# Minimum direct gap, volume per atom and width of the top valence band, crystals that contain caesium

Table lists 6 crystals that contain caesium with minimum direct gap, volume per atom and width of the top valence band, calculated with r2SCAN in the unnamed plane-wave code.

\begin{tabular}{lrrrr}
\hline
crystal & structure & minimum direct gap (eV) & volume per atom (Å³) & top valence band width (eV) \\
\hline
CsVN2 & Fd-3m & 0.79 & 17.98 & 1.29 \\
CsI & CsCl type & 4.60 & 48.99 & 1.24 \\
Cs2AgBiBr6 & Fm-3m & 2.70 & 36.49 & 1.24 \\
Cs2O2 & Immm & 2.19 & 26.29 & 0.68 \\
CsLiBr2 & P4/nmm & 5.25 & 33.44 & 0.63 \\
CsBr & zinc blende & 4.75 & 68.04 & 0.19 \\
\hline
\end{tabular}

CsBr has the largest volume per atom in the table, 68.04 Å³. CsVN2 has the smallest, 17.98 Å³. Where the minimum direct gap is larger, the volume per atom is mostly larger too. Exception: CsLiBr2 has the larger minimum direct gap (5.25 eV vs 4.60 eV for CsI), but its volume per atom is smaller (33.44 Å³ vs 48.99 Å³).